**A comparison of shear modulus, bulk modulus and mean nearest-neighbour distance among crystals of space group R-3m**

For 17 crystals of space group R-3m, the shear modulus, bulk modulus and mean nearest-neighbour distance were calculated with PET-OMAD-S using UPET 0.3.1, and the results are collected in the following table.

| crystal | shear modulus (GPa) | bulk modulus (GPa) | mean nearest-neighbour distance (Å) |
|---|---|---|---|
| Ba2SbCl | 12.9 | 22.95 | 3.3739 |
| Zn3In2 | 13.4 | 51.00 | 2.6762 |
| AgInTe2 | 20.3 | 55.30 | 2.9469 |
| CdPbSe2 | 24.0 | 57.10 | 2.8842 |
| GaAuTe2 | 28.6 | 76.00 | 2.8634 |
| ZrZnH6 | 32.1 | 97.03 | 1.8975 |
| Sc2AlGa3 | 57.5 | 83.69 | 2.7542 |
| Cu5Pt3 | 70.2 | 189.66 | 2.6073 |
| MgZnO2 | 87.2 | 174.72 | 2.1123 |
| TaW3 | 99.0 | 264.25 | 2.7708 |
| CuIr | 111.0 | 258.80 | 2.6122 |
| Zr2Ti2C3N | 167.7 | 231.44 | 2.2109 |
| Ti2Ta2VC5 | 172.1 | 273.31 | 2.1506 |
| Hf2Ti2C3N | 176.9 | 238.64 | 2.2056 |
| VMo2B6 | 187.0 | 246.49 | 1.9319 |
| ScZr2B6 | 200.7 | 211.93 | 2.0448 |
| ZrTi2B6 | 222.6 | 229.79 | 1.9799 |

The mean nearest-neighbour distance and the shear modulus broadly move in opposite directions. Where the mean nearest-neighbour distance is larger, the shear modulus is usually lower. The trend does not hold for every pair. For Zr2Ti2C3N the mean nearest-neighbour distance is 2.2109 Å, larger than the 1.8975 Å of ZrZnH6, but the shear modulus of Zr2Ti2C3N is 167.7 GPa, which is higher than the 32.1 GPa found for ZrZnH6. Although the mean nearest-neighbour distance of ZrZnH6 (1.8975 Å) is close to that of VMo2B6 (1.9319 Å), the shear modulus is 32.1 GPa for the one and 187.0 GPa for the other.